# Crystals that contain caesium: volume per atom, bulk modulus, Poisson's ratio and shear modulus

Entries: 13 crystals that contain caesium. For each, volume per atom, bulk modulus, Poisson's ratio and shear modulus as calculated with PET-OMat-S (UPET).

| crystal | structure | volume per atom (Å³) | bulk modulus (GPa) | Poisson's ratio | shear modulus (GPa) |
|---|---|---|---|---|---|
| Cs2KLiCl4 | P4mm | 36.530 | 11.2 | 0.346 | 4 |
| CsRb3Ga4S8 | C2 | 31.155 | 13.6 | 0.298 | 6 |
| CsKNaAlH6 | F-43m | 14.896 | 25.8 | 0.231 | 17 |
| CsLu2AsC | P4mm | 32.750 | 29.2 | 0.286 | 15 |
| Cs2NaYF6 | Fm-3m | 19.408 | 31.0 | 0.274 | 17 |
| CsLuScAsC | P4_2mc | 31.332 | 26.6 | 0.310 | 12 |
| CsBaSb4 | Pm | 41.434 | 18.5 | 0.275 | 10 |
| CsLaS2 | R-3m | 33.083 | 35.9 | 0.267 | 20 |
| CsYV2O6 | P4/mmm | 12.295 | 161.3 | 0.290 | 79 |
| Cs2LuAuI6 | P4/mmm | 46.889 | 11.0 | 0.355 | 4 |
| CsRbLa2Si8 | C2 | 24.314 | 53.0 | 0.314 | 23 |
| CsLiCl2 | P4/nmm | 29.529 | 16.5 | 0.329 | 6 |
| Cs4Sb3As3 | Cm | 46.788 | 9.8 | 0.280 | 5 |

The highest bulk modulus belongs to CsYV2O6 (161.3 GPa) and the lowest to Cs4Sb3As3 (9.8 GPa). Where the shear modulus is higher, the bulk modulus is mostly higher too. Exception: CsKNaAlH6 has the higher shear modulus (17 GPa vs 15 GPa for CsLu2AsC), but its bulk modulus is lower (25.8 GPa vs 29.2 GPa).